Crystals that contain antimony and their calculated Fermi velocity and maximum atomic spin moment

For 7 crystals that contain antimony, the following table gives the Fermi velocity and maximum atomic spin moment as calculated with PBE in GPAW. A relaxation with PBEsol provides the crystal structures used here. Unlike the other values, the mean atomic mass follows from the formula and requires no calculation.

| crystal | structure | mean Fermi velocity (×10⁵ m/s) | mean atomic mass (u) | max. spin moment of an atom (μB) |
|---|---|---|---|---|
| MnSnSbN | P3m1 | 3.659 | 77.4 | 2.96 |
| MnNiSb | half-Heusler | 8.220 | 78.5 | 3.54 |
| MnCoSb | half-Heusler | 2.409 | 78.5 | 3.11 |
| MnSb | NiAs type | 3.208 | 88.3 | 2.89 |
| MnIrSb | half-Heusler | 4.350 | 123.0 | 3.14 |
| MnPtSb | half-Heusler | 7.927 | 123.9 | 3.72 |
| CeSb | rock salt | 0.701 | 130.9 | 0.67 |

The Fermi velocity and the maximum atomic spin moment largely go together: a higher Fermi velocity usually comes with a larger maximum atomic spin moment. Compared with MnCoSb, MnSnSbN has a higher Fermi velocity, 3.659 ×10⁵ m/s against 2.409 ×10⁵ m/s, but a maximum atomic spin moment that is smaller, 2.96 μB against 3.11 μB. The Fermi velocity ranges from 0.701 ×10⁵ m/s for CeSb to 8.220 ×10⁵ m/s for MnNiSb.